# A table of densities of states near the Fermi level for crystals of two elements

This table gives calculated densities of states near the Fermi level for 15 crystals of two elements. The calculations used RPBE and were run in GPAW. Relaxation of the structures was done separately, with LDA. No calculation was needed for the mean atomic mass. It is fixed by each formula.

```
crystal   structure  DOS within 0.2 eV of the Fermi level (states/eV per atom)  mean atomic mass (u)
Co2C           Pnnm                                                       0.80                    43
Nb2S5          Cmmm                                                       0.57                    49
Nb2S5        I4/mmm                                                       0.43                    49
NbSi2        P6_222                                                       0.39                    50
MnNi3    Cu3Au type                                                       1.06                    58
MnZn3    Cu3Au type                                                       0.50                    63
MnGe          P2_13                                                       0.92                    64
TaSi2        P6_222                                                       0.36                    79
MnPd3    Cu3Au type                                                       0.94                    94
TaC            R-3m                                                       0.40                    96
TaNb5          P2/m                                                       1.40                   108
PbC            R-3m                                                       0.34                   110
TaMo5          P2/m                                                       0.51                   110
MnPt3    Cu3Au type                                                       0.80                   160
TaW5           P2/m                                                       0.36                   183
```

The density of states near the Fermi level and the mean atomic mass show no clear relation in this table.